## Table of gap between filled and empty levels and defect formation energy for point defects in crystals that contain gallium

Consider 16 point defects in crystals that contain gallium. For each of them, gap between filled and empty levels and defect formation energy were calculated with PBE, using CP2K, and the results are collected in the table.

```
crystal      crystal structure                                                     defect  gap between filled and empty levels (eV)  defect formation energy (eV)
GaIn2SbAs2                P3m1          Ga-on-In antisite (site 1 of 4), cell of 48 atoms                                     0.000                          -0.1
AlGaIn2N4                   Cm          In-on-Ga antisite (site 1 of 2), cell of 32 atoms                                     0.507                           0.9
GaAlN2                  Pmc2_1                  N vacancy (site 1 of 2), cell of 31 atoms                                     0.000                           4.7
Al3GaSb2P2               P-4m2                        Al-on-Ga antisite, cell of 32 atoms                                     0.872                          -0.1
Al2Ga3InN6                  Cm  N vacancy (next to 1 Al, 1 Ga and 2 In), cell of 35 atoms                                     0.000                           2.4
Ga4InSb5                   R3m                 Sb vacancy (site 2 of 5), cell of 29 atoms                                     0.000                           2.6
Sc2AlGaO6                   R3          Al-on-Sc antisite (site 1 of 2), cell of 40 atoms                                     4.189                           1.7
GaIn3N4                   P3m1                  N vacancy (site 2 of 4), cell of 31 atoms                                     0.000                           1.2
AlGa3P4                   Amm2                          Al interstitial, cell of 33 atoms                                     0.000                           3.2
AlGa3In4N8                 P-4          Al-on-In antisite (site 1 of 3), cell of 32 atoms                                     0.644                          -2.9
ScGa3O6                     Cm        O vacancy (next to 2 Ga and 1 Sc), cell of 29 atoms                                     1.660                           4.6
ScGaN2                    R-3m                           O interstitial, cell of 29 atoms                                     1.751                           0.8
Sc2GaInO6                P-3m1        O vacancy (next to 3 Ga and 1 Sc), cell of 29 atoms                                     1.432                           3.5
Al2GaBN4                  Aem2                               Ga vacancy, cell of 31 atoms                                     0.322                           5.8
Al2GaIn3N6                P3m1                 N vacancy (next to 4 Al), cell of 35 atoms                                     0.000                           4.5
Al5Ga2As5P2                R3m           As-on-P antisite (site 1 of 2), cell of 42 atoms                                     1.133                           0.3
```

Among the crystals, 3 contain oxygen. Their mean gap between filled and empty levels is 2.427 eV, while that of the others is 0.402 eV. If the crystals are sorted by defect formation energy, the gap between filled and empty levels column does not follow in any clear way.

For these neutral defects, the energies correspond to exchanging atoms with the pure elements.